Computed band gaps for crystals that contain selenium

For 18 crystals that contain selenium, we calculated the band gaps with HSE06, using the unnamed plane-wave code, and the results are collected in the table below. Before these calculations, the structures had been relaxed with r2SCAN. Unlike the other columns, the mean atomic mass comes from the formula rather than from the calculations.

| crystal | structure | mean atomic mass (u) | band gap (eV) |
|---|---|---|---|
| CuSeCN | P6_3mc | 42.13 | 3.13 |
| Sc2SeS | R-3m | 50.24 | 0.00 |
| TiSe | NiAs type | 63.42 | 0.00 |
| Si3SnSe7S | P1 | 65.65 | 2.89 |
| FeAsSe | P2_1/c | 69.91 | 1.11 |
| CuGeAsSe | R3m | 72.52 | 0.00 |
| Si2Sn2Se7S | P1 | 73.20 | 2.63 |
| GaSe | zinc blende | 74.35 | 0.00 |
| Cd6SeS5 | P3m1 | 76.14 | 1.77 |
| Zn6Te3Se2S | P3m1 | 80.42 | 1.44 |
| Ta2NbVSe8 | P-1 | 94.79 | 0.00 |
| Zn2CdTe2Se | Cm | 96.22 | 1.66 |
| CdSn5Se6 | C2/m | 98.32 | 0.36 |
| Cd4TeSe3 | Pm-3m | 101.77 | 0.00 |
| LaTaSe4 | Cmc2_1 | 105.96 | 0.58 |
| GaCuHg2Se4 | I-4 | 106.29 | 0.44 |
| HgSn3Se4 | R-3m | 109.08 | 0.00 |
| IrSnSe | P2_1/c | 129.97 | 0.92 |

With an almost equal mean atomic mass, 94.79 u for Ta2NbVSe8 and 96.22 u for Zn2CdTe2Se, the two crystals still differ clearly in their band gap: 0.00 eV against 1.66 eV. Sorting the crystals by mean atomic mass brings no visible order to their band gap.